Density of states near the Fermi level and work function of films with (100) faces: Calculated Values

This table covers 8 films with (100) faces. Their density of states near the Fermi level and work function come from r2SCAN calculations run in GPAW. The crystal structures were relaxed beforehand with PBEsol.

| crystal | crystal structure | film | DOS within 0.2 eV of the Fermi level (states/eV per atom) | work function (eV) |
|---|---|---|---|---|
| Ta2AsP(100) | Imm2 | 8.4 Å | 0.492 | 4.841 |
| CuAg2Sb(100) | Pmn2_1 | 9.2 Å | 0.148 | 4.354 |
| TiCd(100) | P4/nmm | 7.2 Å | 1.186 | 3.692 |
| Nb3Pt2W3Si6Ge4(100) | – | 12 Å, Pt at the surface | 0.466 | 4.784 |
| Hf3Ti2Nb4(100) | – | 7 Å, Nb at the surface | 1.416 | 4.604 |
| CoReB(100) | Pnma | 11.1 Å | 0.723 | 5.328 |
| MoSi2(100) | – | 8 Å, Mo at the surface | 0.540 | 4.837 |
| ZrCuSiP(100) | P4/nmm | 5.3 Å | 0.674 | 4.671 |

CoReB(100) has the largest work function, 5.328 eV, while TiCd(100) has the smallest, 3.692 eV. No clear link between the work function and the density of states near the Fermi level appears in these data.